# Table of product of resistivity and mean free path and lattice parameter c for crystals of space group Imma

Each row is one of 9 crystals of space group Imma. The columns hold product of resistivity and mean free path and lattice parameter c. The values come from r2SCAN calculations run in the unnamed plane-wave code.

```
crystal,resistivity × mean free path (×10⁻¹⁶ Ω m²),c (Å)
LaIn2,22.11,9.24
TiMoN,12.25,8.00
VMoN,16.57,7.81
TiAlCu,14.87,6.91
WMoN,10.21,8.19
TaAlCu,15.42,6.93
AlCuMo,18.48,6.78
AlCuW,23.20,6.76
BaIn2,66.61,8.62
```

Sorting by product of resistivity and mean free path gives no clear order in lattice parameter c. The product of resistivity and mean free path ranges from 10.21 ×10⁻¹⁶ Ω m² for WMoN to 66.61 ×10⁻¹⁶ Ω m² for BaIn2.